# Computed values for crystals that contain fluorine: density and mean nearest-neighbour distance

Calculations with SevenNet-0 in SevenNet 0.13.0 give the density and mean nearest-neighbour distance of the 11 crystals that contain fluorine listed in the table below. The mean atomic mass needs no calculation of this kind, since the formula determines it.

\begin{tabular}{lrrrr}
\hline
crystal & structure & density (g/cm³) & mean nearest-neighbour distance (Å) & mean atomic mass (u) \\
\hline
CuPbOF & P4/nmm & 8.8 & 2.338 & 76.44 \\
CdPbF4 & R-3m & 7.0 & 2.403 & 65.93 \\
KAlF4 & I-4m2 & 2.4 & 1.893 & 23.68 \\
SrMgF4 & P4/mmm & 3.9 & 2.299 & 31.32 \\
MgZnF4 & P-42\_1m & 3.9 & 2.025 & 27.61 \\
NaNiF3 & cubic perovskite & 3.6 & 2.164 & 27.74 \\
BaSrPb2HF7 & Amm2 & 5.9 & 2.488 & 64.45 \\
RbF & P6\_3/mmc & 3.1 & 2.747 & 52.23 \\
ZrTaF6 & Fm-3m & 4.2 & 2.102 & 48.27 \\
HfZnO2F2 & R3m & 7.5 & 2.117 & 52.31 \\
CsPbF3 & Amm2 & 5.7 & 2.601 & 79.42 \\
\hline
\end{tabular}

The mean atomic mass tends to follow the mean nearest-neighbour distance. Crystals whose mean nearest-neighbour distance is larger mostly show a higher mean atomic mass, though not in every case. Compare RbF with CuPbOF. The mean nearest-neighbour distance is 2.747 Å for RbF and 2.338 Å for CuPbOF, so that of RbF is larger. Even so, the mean atomic mass of RbF, 52.23 u, is lower than that of CuPbOF, 76.44 u.